Formation energy and elastic constant C33 of crystals of space group P-6m2 that contain phosphorus from calculation

For 18 crystals of space group P-6m2 that contain phosphorus I calculated the formation energy and elastic constant C33 with PET-OMat-S, running the calculations in UPET 0.3.1. The results are in the table that follows. The mean atomic mass is not a result of the calculations. It follows from the formula.

| crystal | mean atomic mass (u) | formation energy (eV/atom) | C33 (GPa) |
|---|---|---|---|
| KBa2PCl2 | 69.3 | −1.769 | 56.6 |
| Co2GeP | 55.4 | −0.347 | 263.4 |
| ZnCo6P4 | 49.4 | −0.537 | 281.7 |
| Ba2AgAuP2 | 106.9 | −0.814 | 77.8 |
| RbBa2PCl2 | 77.0 | −1.769 | 43.8 |
| Rb6AsP | 77.3 | −0.204 | 24.5 |
| Cs6AsP | 112.9 | −0.208 | 22.8 |
| Cs2SnPCl | 90.2 | −0.838 | 40.3 |
| Mn2PI | 66.9 | −0.066 | 84.4 |
| Ba3BiP | 130.4 | −0.772 | 44.7 |
| SrCdP | 77.0 | −0.552 | 65.8 |
| Ni2AsP | 55.8 | −0.332 | 231.5 |
| Sr2AgAuP2 | 90.3 | −0.842 | 79.1 |
| TiWPS | 73.7 | −0.543 | 198.9 |
| SrPbP | 108.6 | −0.421 | 64.0 |
| Cs2ZrPCl | 84.7 | −0.869 | 43.3 |
| Ca2AgAuP2 | 74.5 | −0.819 | 81.5 |
| TaNb4P5 | 70.7 | −0.976 | 436.8 |

I find the highest elastic constant C33 for TaNb4P5, 436.8 GPa, and the lowest for Cs6AsP, 22.8 GPa. As a tendency, the elastic constant C33 falls as the mean atomic mass rises in this table. Ba2AgAuP2 and RbBa2PCl2 go against this: with 106.9 u against 77.0 u, Ba2AgAuP2 has the higher mean atomic mass, while its elastic constant C33 (77.8 GPa) is higher than that of RbBa2PCl2 (43.8 GPa). The same kind of exception occurs with SrPbP and Rb6AsP. Although SrPbP has a higher mean atomic mass (108.6 u, versus 77.3 u for Rb6AsP), its elastic constant C33 is higher, namely 64.0 GPa versus 24.5 GPa. For Ca2AgAuP2 81.5 GPa, Sr2AgAuP2 79.1 GPa, Ba2AgAuP2 77.8 GPa, where one element is replaced by the next heavier member of its group, the elastic constant C33 goes down every time.